## The distance to the site's neighbours and change in volume per atom of point defects in crystals that contain molybdenum

The following table gives calculated values for 12 point defects in crystals that contain molybdenum: the distance to the site's neighbours and change in volume per atom, obtained with SevenNet-0 in SevenNet.

| crystal | crystal structure | defect | mean distance to neighbours (Å) | change in volume (%) |
|---|---|---|---|---|
| Al2WMo5 | P-4m2 | Ti-doped, cell of 32 atoms | 2.90 | 0.11 |
| HfMoN2 | P-6m2 | 12.5% V | 2.12 | 0.31 |
| W3MoSi8 | Cmmm | Ta-doped, cell of 36 atoms | 2.66 | 0.64 |
| NbAl2Ru2WMo2 | P-4m2 | 25% Zn | 2.69 | −0.01 |
| MoN | P6_3mc | 12.5% Ir | 2.27 | 1.02 |
| Hf2Nb2Mo2C5 | Cm | 25% W | 2.18 | 0.15 |
| Al10WMo | P312 | Ga-doped, cell of 36 atoms | 2.80 | 0.00 |
| Mo2Si3Ge | Amm2 | 8.33% In | 2.76 | 2.46 |
| AlMoB | Cmcm | 25% W | 2.37 | 0.10 |
| W2MoN3 | P3m1 | In-doped, cell of 48 atoms | 2.16 | 1.30 |
| Co3Mo | P6_3/mmc | Nb-doped, cell of 24 atoms | 2.58 | 0.81 |
| TaWMoN3 | R3 | Mn-doped, cell of 24 atoms | 2.21 | −1.33 |

The largest distance to the site's neighbours belongs to Ti-doped Al2WMo5, at 2.90 Å. The smallest distance to the site's neighbours belongs to HfMoN2 with 12.5% V, at 2.12 Å. Comparing the distance to the site's neighbours with the change in volume per atom, no clear pattern appears in these data. Averaged over the 4 crystals that contain nitrogen, the distance to the site's neighbours comes to 2.19 Å, compared with 2.62 Å for the rest.